**Effective electron mass, formation energy and minimum direct gap for a set of crystals of space group C2/m**

Using VASP with PBEsol, we calculated the effective electron mass, formation energy and minimum direct gap of 18 crystals of space group C2/m. Here are the numbers.

```json
[
  {"crystal": "KCu3S2", "electron mass (mₑ)": 0.23, "formation energy (eV/atom)": -0.50, "minimum direct gap (eV)": 0.510},
  {"crystal": "Mg3Zn2Se5", "electron mass (mₑ)": 0.26, "formation energy (eV/atom)": -0.90, "minimum direct gap (eV)": 0.531},
  {"crystal": "In2CoAg3O6", "electron mass (mₑ)": 0.41, "formation energy (eV/atom)": -0.99, "minimum direct gap (eV)": 0.569},
  {"crystal": "AlIn3Cu4O8", "electron mass (mₑ)": 0.51, "formation energy (eV/atom)": -1.39, "minimum direct gap (eV)": 0.732},
  {"crystal": "YGaInN3", "electron mass (mₑ)": 0.11, "formation energy (eV/atom)": -0.56, "minimum direct gap (eV)": 0.893},
  {"crystal": "Lu2Pb2O7", "electron mass (mₑ)": 0.30, "formation energy (eV/atom)": -2.11, "minimum direct gap (eV)": 1.164},
  {"crystal": "Cs2BiSbTe4", "electron mass (mₑ)": 0.14, "formation energy (eV/atom)": -0.56, "minimum direct gap (eV)": 1.215},
  {"crystal": "TaAlN2O", "electron mass (mₑ)": 0.47, "formation energy (eV/atom)": -1.49, "minimum direct gap (eV)": 1.422},
  {"crystal": "PbGeO3", "electron mass (mₑ)": 0.61, "formation energy (eV/atom)": -1.43, "minimum direct gap (eV)": 1.456},
  {"crystal": "YScIn2N4", "electron mass (mₑ)": 0.21, "formation energy (eV/atom)": -0.90, "minimum direct gap (eV)": 1.970},
  {"crystal": "SiGe3O8", "electron mass (mₑ)": 0.29, "formation energy (eV/atom)": -2.03, "minimum direct gap (eV)": 2.238},
  {"crystal": "Cs2SiS4", "electron mass (mₑ)": 2.99, "formation energy (eV/atom)": -1.03, "minimum direct gap (eV)": 2.638},
  {"crystal": "HfGa4O8", "electron mass (mₑ)": 0.31, "formation energy (eV/atom)": -2.34, "minimum direct gap (eV)": 2.874},
  {"crystal": "Mg4SiSnO8", "electron mass (mₑ)": 0.33, "formation energy (eV/atom)": -2.57, "minimum direct gap (eV)": 3.066},
  {"crystal": "Pb2SO5", "electron mass (mₑ)": 0.57, "formation energy (eV/atom)": -1.48, "minimum direct gap (eV)": 3.217},
  {"crystal": "Ba2LaNbO6", "electron mass (mₑ)": 0.79, "formation energy (eV/atom)": -3.15, "minimum direct gap (eV)": 3.251},
  {"crystal": "Al3InO6", "electron mass (mₑ)": 0.34, "formation energy (eV/atom)": -2.65, "minimum direct gap (eV)": 3.317},
  {"crystal": "CdP2O6", "electron mass (mₑ)": 0.36, "formation energy (eV/atom)": -1.79, "minimum direct gap (eV)": 3.375}
]
```

On the whole, the minimum direct gap goes down as the formation energy goes up: where the formation energy is higher, the minimum direct gap is mostly smaller. For Cs2SiS4 against Lu2Pb2O7 it works the other way: the higher formation energy belongs to Cs2SiS4 (-1.03 eV/atom against -2.11 eV/atom), but the minimum direct gap of Cs2SiS4 is larger (2.638 eV against 1.164 eV). A good pair to compare is TaAlN2O and Pb2SO5. Their formation energies are close, at -1.49 eV/atom and -1.48 eV/atom, while their minimum direct gaps are well apart, at 1.422 eV and 3.217 eV.